For 15 crystals of two elements, the elastic constant C12, longitudinal speed of sound and elastic constant C44 were calculated with SevenNet-l3i5, using SevenNet, and are collected in the following table.

| crystal | C12 (GPa) | longitudinal speed of sound (km/s) | C44 (GPa) |
|---|---|---|---|
| ZrHf (R-3m) | 86.86 | 3.69 | 23 |
| ZrPt3 (Cu3Au type) | 183.13 | 4.29 | 73 |
| SrS (rock salt) | 22.66 | 4.82 | 21 |
| HfB2 (P6/mmm) | 174.77 | 6.47 | 151 |
| Zr5Se4 (I4/m) | 55.38 | 4.22 | 36 |
| Cu7Au (P-6m2) | 147.59 | 4.34 | 33 |
| Nb5Se4 (I4/m) | 93.59 | 4.21 | 45 |
| Fe7Ni (Fm-3m) | 148.99 | 5.05 | 94 |
| Ca3Ga (Fm-3m) | 25.07 | 3.39 | 7 |
| BN (wurtzite) | 250.52 | 14.73 | 243 |
| TiNi3 (Cu3Au type) | 188.37 | 6.37 | 92 |
| Fe2Re (P6_3/mmc) | 162.18 | 5.55 | 107 |
| Mn3Ga (Pm-3n) | 168.34 | 6.17 | 67 |
| AuPt7 (Fm-3m) | 207.63 | 3.81 | 71 |
| MnAg3 (Cu3Au type) | 92.36 | 3.84 | 33 |

The elastic constant C44 and the longitudinal speed of sound broadly rise together: the crystals with a higher elastic constant C44 mostly have a higher longitudinal speed of sound. Against this tendency, AuPt7 has a higher elastic constant C44 than SrS (71 GPa against 21 GPa) and still a lower longitudinal speed of sound (3.81 km/s against 4.82 km/s). The longitudinal speed of sound ranges from 3.39 km/s for Ca3Ga to 14.73 km/s for BN.